Survey of Fermi velocity and degree of spin polarisation near the Fermi level across crystals that contain copper

Calculations with SCAN in VASP give the Fermi velocity and degree of spin polarisation near the Fermi level of 7 crystals that contain copper. The table collects the results. Before these calculations, all structures were relaxed with PBE.

| crystal | structure | mean Fermi velocity (×10⁵ m/s) | degree of spin polarisation (%) |
|---|---|---|---|
| NiCu | R-3m | 3.749 | 60.47 |
| CoNiCuPt | P4mm | 3.408 | 58.36 |
| Co2CuAg | P-6m2 | 5.378 | 43.10 |
| NiCu2Pt | P3m1 | 4.971 | 39.70 |
| CoCu | WC type | 5.673 | 39.40 |
| CoCuPt2 | Pmmm | 4.946 | 38.92 |
| Al2CoCu | P4/mmm | 7.388 | 2.01 |

- Among these crystals, the degree of spin polarisation near the Fermi level of NiCu is highest, namely 60.47 %. That of Al2CoCu is lowest, namely 2.01 %.
- The Fermi velocity and the degree of spin polarisation near the Fermi level tend to move in opposite directions. Where the Fermi velocity is higher, the degree of spin polarisation near the Fermi level is mostly lower.
- Not every pair follows this. Co2CuAg has a Fermi velocity of 5.378 ×10⁵ m/s, and CoCuPt2 one of 4.946 ×10⁵ m/s. The degree of spin polarisation near the Fermi level of Co2CuAg is higher, however, at 43.10 % compared with 38.92 %.
- We may divide the table into two groups. The 3 crystals that contain nickel have a mean degree of spin polarisation near the Fermi level of 52.84 %. The others have one of 30.86 %.